**Computed maximum atomic spin moment and formation energy of crystals that contain silver**

Calculations with PBE+U in VASP give the maximum atomic spin moment and formation energy of 15 crystals that contain silver. The table collects the results. The mean atomic mass depends only on the formula. It is therefore not an outcome of the calculations.

| crystal | mean atomic mass (u) | max. spin moment of an atom (μB) | formation energy (eV/atom) |
|---|---|---|---|
| AlCoAgF6 (P321) | 34.20 | 2.81 | −2.71 |
| CdFeAgF6 (P321) | 43.35 | 4.43 | −2.28 |
| MnCoAgF6 (P321) | 37.30 | 4.08 | −2.23 |
| ZnFeAg2F7 (Ima2) | 42.72 | 4.41 | −2.14 |
| La2Mn3Ag2O10 (I4/mmm) | 48.14 | 3.35 | −2.13 |
| MnCu2AgF7 (C2/m) | 38.44 | 4.43 | −2.02 |
| Mn3Cr4AgO12 (Im-3) | 33.63 | 3.95 | −1.95 |
| Mn4Co3AgO12 (R-3) | 34.82 | 3.71 | −1.49 |
| Mn2CuAgO4 (P6_3/mmc) | 43.16 | 4.15 | −1.46 |
| VTlAg2O4 (Pmn2_1) | 66.88 | 0.00 | −1.39 |
| Na4CoAgO4 (Pmn2_1) | 32.28 | 2.93 | −1.34 |
| Na8Ni2Ag6O9 (P-3) | 43.70 | 1.78 | −0.94 |
| Na3NiAg3O4 (P6_3mc) | 46.84 | 1.97 | −0.87 |
| CoNi3Ag4O8 (C2/m) | 49.66 | 1.70 | −0.73 |
| NiAg3O3 (P4_2/mnm) | 61.47 | 0.00 | −0.41 |

On average, the maximum atomic spin moment is 1.36 μB for the 4 crystals that contain nickel, and 3.48 μB for the rest. Crystals with a higher formation energy tend to have a smaller maximum atomic spin moment. The rule is not strict. Not every pair follows this. Mn2CuAgO4 has a formation energy of −1.46 eV/atom, and AlCoAgF6 one of −2.71 eV/atom. The maximum atomic spin moment of Mn2CuAgO4 is larger, however, at 4.15 μB compared with 2.81 μB.